The table below lists the volume per atom and electronic permittivity of 7 crystals that contain strontium, all calculated with PBE in VASP 6.6.1.

```
crystal             volume per atom (Å³)  electronic relative permittivity
SrCl2 (rutile)                     34.32                             2.547
SrMgBr4 (R-3m)                     30.71                             3.657
SrH2 (Pnma)                        14.95                             4.090
BaSrHf2O6 (P4/mmm)                 14.50                             4.503
Sr2HfTiO6 (Pmm2)                   13.38                             4.919
SrCaHfTiO6 (F-43m)                 12.95                             5.183
SrTi2PbO6 (P4/mmm)                 12.37                             7.327
```

SrTi2PbO6 has the smallest volume per atom in the set, 12.37 Å³, while that of SrCl2 is the largest, at 34.32 Å³. The order by electronic permittivity mirrors the order by volume per atom exactly, from one end of the table to the other. Splitting the table helps: the 4 entries that contain oxygen average 13.30 Å³ in volume per atom, the remaining ones 26.66 Å³.